**Calculated values of minimum optical phonon frequency and elastic constant C33 for crystals of space group P3m1**

The table below gives the minimum optical phonon frequency and elastic constant C33 for 8 crystals of space group P3m1. All values were obtained from PET-OMat-S calculations carried out in UPET 0.3.1.

```
crystal	min. optical phonon at Γ (cm⁻¹)	C33 (GPa)
TiNbRuN3	109	286
VW2CN2	105	741
InNi3AuBi	43	169
YScInN3	99	306
CuAgAuSn	84	141
In3As2P	40	101
GaAuBi2	13	70
Ta2CrMoN4	43	298
```

A higher minimum optical phonon frequency is, for most of the crystals, accompanied by a higher elastic constant C33. This trend is not without exceptions. TiNbRuN3 has a higher minimum optical phonon frequency than YScInN3 (109 cm⁻¹ against 99 cm⁻¹), yet its elastic constant C33 is lower (286 GPa against 306 GPa). Among the crystals considered, TiNbRuN3 has the highest minimum optical phonon frequency (109 cm⁻¹), whereas GaAuBi2 has the lowest minimum optical phonon frequency (13 cm⁻¹).